## Calculated minimum optical phonon frequency, density, formation energy and maximum zone-centre phonon frequency without LO shift for crystals of space group Pmm2

The values of minimum optical phonon frequency, density, formation energy and maximum zone-centre phonon frequency without LO shift below were calculated, not measured. They cover 8 crystals of space group Pmm2 and were obtained with SevenNet-0 in SevenNet.

<table>
<tr><th>crystal</th><th>min. optical phonon at Γ (cm⁻¹)</th><th>density (g/cm³)</th><th>formation energy (eV/atom)</th><th>max. phonon at Γ, no LO shift (cm⁻¹)</th></tr>
<tr><td>Pd7PtSi4</td><td>−55.64</td><td>9.9</td><td>−0.624</td><td>331.6</td></tr>
<tr><td>Hf2TaNbN4</td><td>−29.76</td><td>12.6</td><td>−1.427</td><td>609.4</td></tr>
<tr><td>BaSrSnPbO6</td><td>−123.03</td><td>7.0</td><td>−1.948</td><td>676.5</td></tr>
<tr><td>Zr2TaNbN4</td><td>59.76</td><td>9.2</td><td>−1.375</td><td>596.9</td></tr>
<tr><td>NiPdSiGe</td><td>59.24</td><td>7.9</td><td>−0.343</td><td>277.5</td></tr>
<tr><td>MgZr2PbO6</td><td>−163.47</td><td>5.7</td><td>−2.576</td><td>754.4</td></tr>
<tr><td>SrTiSeO2</td><td>−115.80</td><td>4.5</td><td>−2.427</td><td>794.2</td></tr>
<tr><td>Ti2TaNbN4</td><td>50.54</td><td>8.6</td><td>−1.411</td><td>601.7</td></tr>
</table>

Sorting by the minimum optical phonon frequency roughly sorts the crystals by the formation energy as well, in the same direction. The tendency does not hold for Ti2TaNbN4 and Pd7PtSi4. Ti2TaNbN4 has a higher minimum optical phonon frequency (50.54 cm⁻¹ vs. −55.64 cm⁻¹). Its formation energy is nonetheless lower (−1.411 eV/atom vs. −0.624 eV/atom).

Imaginary phonon frequencies appear in the table with a negative sign. Where they occur, the structure is not stable in its present form.